The following defect formation energy, maximum shift of a host atom and density of states near the Fermi level values were obtained from unnamed-code calculations with PBE+D3(BJ). The set comprised 14 point defects in crystals that contain hafnium.

```
crystal         crystal structure                                                                defect  defect formation energy (eV)  max. shift of a host atom (Å)  DOS within 0.4 eV of the Fermi level (states/eV per atom)
Hf2TeSe2S                      Pm                      S-on-Se antisite (site 2 of 2), cell of 24 atoms                        -0.536                            0.0                                                       0.14
HfTeS                        P3m1                      Te-on-S antisite (site 3 of 4), cell of 36 atoms                         1.454                            0.2                                                       0.26
ZrHf2Te3Se3                  P3m1                            Hf vacancy (site 2 of 2), cell of 35 atoms                         4.682                            0.4                                                       0.29
HfNbS4                      P-3m1                            S vacancy (next to 3 Hf), cell of 23 atoms                         3.965                            0.0                                                       0.52
HfSnSe2S2                    P2/m  S vacancy, +0.5% biaxial strain in the (100) plane, cell of 23 atoms                         1.710                            0.4                                                       0.17
Hf3TeSe4S                    P3m1                                    Se-on-S antisite, cell of 36 atoms                         0.534                            0.0                                                       0.15
HfTaTeSe3                      Pm                            Se vacancy (site 4 of 6), cell of 23 atoms                         3.663                            0.1                                                       0.50
Hf3Sn3Te4Se2S6                 P3                     S-on-Se antisite (next to 3 Hf), cell of 36 atoms                        -0.498                            0.0                                                       0.19
ZrHfTe2Se2                   P3m1                                          Hf vacancy, cell of 23 atoms                         4.833                            0.4                                                       0.34
HfTe2                   CdI2 type                                   Te-on-Hf antisite, cell of 27 atoms                         4.490                            0.1                                                       0.27
Hf3SnSe8                    P-3m1                                          Hf vacancy, cell of 35 atoms                         7.014                            0.3                                                       0.43
HfNbSnS6                     P3m1                                          Hf vacancy, cell of 35 atoms                         8.897                            0.1                                                       0.49
HfNb2SnS8                    P3m1                             S vacancy (site 2 of 8), cell of 47 atoms                         4.011                            0.0                                                       0.42
ZrHfTe2S2                    P3m1                                   Hf-on-Zr antisite, cell of 24 atoms                         0.103                            0.0                                                       0.21
```

The defect formation energy was highest for the Hf vacancy in HfNbSnS6 (8.897 eV) and lowest for the S-on-Se antisite in Hf2TeSe2S (-0.536 eV). As a rule, where the defect formation energy was higher, the density of states near the Fermi level was higher too.

The trend did not hold for the Hf vacancy in ZrHf2Te3Se3 compared with the Se vacancy in HfTaTeSe3. Although the Hf vacancy in ZrHf2Te3Se3 had the higher defect formation energy (4.682 eV versus 3.663 eV), its density of states near the Fermi level (0.29 states/eV per atom) was lower than that of the Se vacancy in HfTaTeSe3 (0.50 states/eV per atom). The 3 crystals that contain niobium had a mean defect formation energy of 5.624 eV, the others one of 2.495 eV.

Defect energies were computed for neutral defects, with atoms exchanged against the pure elements.